# Calculated Young's modulus and lattice parameter c for crystals of space group P4mm that contain nitrogen

We calculated the Young's modulus and lattice parameter c of 13 crystals of space group P4mm that contain nitrogen with PBEsol in the unnamed plane-wave code. The table gives the values.

```
crystal    Young's modulus (GPa)  c (Å)
Th2BrN2Cl                    108  7.191
Zr2TaWN2                     178  9.533
Nb2Si2CN                     341  6.960
HfTaNb2N4                    369  8.945
HfV3CN3                      416  8.503
TiMoCN                       423  8.580
ZrHfTi2N4                    424  8.738
ZrTi2TaN4                    424  8.685
ZrTi2NbN4                    425  8.685
Nb2W2CN                      445  7.715
HfTi3CN3                     464  8.655
TiNbCN                       483  8.667
Ti3VCN3                      488  8.373
```

- The largest lattice parameter c in the table was found for Zr2TaWN2 (9.533 Å), the smallest lattice parameter c for Nb2Si2CN (6.960 Å).
- The lattice parameter c did not follow the Young's modulus in any clear way across these crystals.
- Splitting the table gave a mean lattice parameter c of 9.054 Å for the 3 crystals that contain tantalum and of 8.207 Å for the rest.